Calculated values: band gap and effective electron mass of crystals of space group C2

Below are 6 crystals of space group C2 with their band gap and effective electron mass. The values come from calculations with rSCAN, run in GPAW 26.7.0. The geometries come from an earlier relaxation with PBEsol. The mean atomic mass was not calculated with the other values. It is taken from the formula.

```json
[
  {"crystal": "Si2GeO6", "band gap (eV)": 5.45, "mean atomic mass (u)": 24.98, "electron mass (mₑ)": 0.52},
  {"crystal": "GaAlN2", "band gap (eV)": 2.73, "mean atomic mass (u)": 31.18, "electron mass (mₑ)": 0.26},
  {"crystal": "YAlN2", "band gap (eV)": 2.35, "mean atomic mass (u)": 35.98, "electron mass (mₑ)": 0.67},
  {"crystal": "ZrHfTeSeS2", "band gap (eV)": 1.41, "mean atomic mass (u)": 90.07, "electron mass (mₑ)": 1.22},
  {"crystal": "Ga3In2N5", "band gap (eV)": 1.12, "mean atomic mass (u)": 50.88, "electron mass (mₑ)": 0.11},
  {"crystal": "CsRbSnI3Br3", "band gap (eV)": 0.92, "mean atomic mass (u)": 106.39, "electron mass (mₑ)": 0.39}
]
```

Most pairs of crystals follow one pattern. The one with the larger band gap has the lower mean atomic mass. Not every pair fits. For ZrHfTeSeS2 the band gap is 1.41 eV, for Ga3In2N5 it is 1.12 eV, so ZrHfTeSeS2 has the larger band gap. Its mean atomic mass, 90.07 u, is still higher than that of Ga3In2N5, 50.88 u. The band gap is largest for Si2GeO6 (5.45 eV) and smallest for CsRbSnI3Br3 (0.92 eV).